Below are the basal-plane Drude plasma energy, mean nearest-neighbour distance, c-axis product of resistivity and mean free path and density of states near the Fermi level of 14 crystals of two elements. All values were calculated with PBEsol using VASP.

```
crystal,basal-plane Drude plasma energy (eV),mean nearest-neighbour distance (Å),c-axis product of resistivity and mean free path (×10⁻¹⁶ Ω m²),DOS within 0.2 eV of the Fermi level (states/eV per atom)
VN (WC type),1.8,2.04,54.595,0.153
TiIr3 (I4/mmm),5.1,2.71,8.520,0.730
BaHg (CsCl type),5.1,3.54,14.018,0.685
AgW3 (R-3m),5.4,2.66,10.228,0.575
Nb3Cu2 (I4/mmm),5.4,2.66,13.548,0.609
Na2Li (I4/mcm),5.4,3.26,12.795,0.490
TiGe2 (I4/mmm),5.9,2.75,22.966,0.647
CuRh (P3m1),6.1,2.56,8.654,1.040
Zn3Pt (P-6m2),6.4,2.65,9.331,0.366
Co4Pd (I4/mmm),6.8,2.44,10.081,1.083
Ni2Rh (CdI2 type),7.0,2.49,5.213,1.610
CuRu5 (P-6m2),7.5,2.60,10.722,0.840
CoPt (R-3m),7.6,2.62,8.965,1.036
PdPt (R-3m),7.9,2.75,4.429,1.837
```

The largest c-axis product of resistivity and mean free path in the table belongs to VN (54.595 ×10⁻¹⁶ Ω m²), the smallest to PdPt (4.429 ×10⁻¹⁶ Ω m²). As a rule, a larger c-axis product of resistivity and mean free path goes with a lower density of states near the Fermi level in this table, though not in every case. Not every pair follows this. For BaHg, the c-axis product of resistivity and mean free path is larger than for Zn3Pt (14.018 ×10⁻¹⁶ Ω m² against 9.331 ×10⁻¹⁶ Ω m²), but the density of states near the Fermi level is higher (0.685 states/eV per atom against 0.366 states/eV per atom). Another such case involves Co4Pd and TiIr3. Although the c-axis product of resistivity and mean free path of Co4Pd (10.081 ×10⁻¹⁶ Ω m²) is larger than that of TiIr3 (8.520 ×10⁻¹⁶ Ω m²), the density of states near the Fermi level of Co4Pd is higher, at 1.083 states/eV per atom compared with 0.730 states/eV per atom.